The table lists the volume per atom, band gap and density of 11 crystals of space group P-4m2 that contain germanium, as calculated with WC in GPAW.

```
crystal     volume per atom (Å³)  band gap (eV)  density (g/cm³)
Fe4Co2SiGe                11.030           0.00             8.32
GeSnPb2                   34.609           0.00             7.27
GeSnO4                    10.601           0.73             6.67
Ge3Pb                     27.034           0.00             6.53
GeSnC2                    13.872           1.26             6.44
SiGeSn2C4                 13.368           1.16             6.00
Ge3Sn                     25.744           0.00             5.43
SiGe2Sn                   24.736           0.00             4.90
SiGe3                     22.176           0.19             4.60
Si3Ge                     20.738           0.25             3.14
Si7Ge                     20.414           0.42             2.74
```

A volume per atom of 34.609 Å³ is calculated for GeSnPb2, the largest value in the table. The smallest, 10.601 Å³, belongs to GeSnO4. The band gap mostly decreases as the volume per atom increases. An exception is Si3Ge: its volume per atom is larger than that of Fe4Co2SiGe (20.738 Å³ against 11.030 Å³), yet its band gap is larger (0.25 eV against 0.00 eV). GeSnC2 and GeSnO4 also run counter to the tendency, since for GeSnC2 a larger volume per atom (13.872 Å³ vs. 10.601 Å³ for GeSnO4) is accompanied by a larger band gap (1.26 eV vs. 0.73 eV for GeSnO4).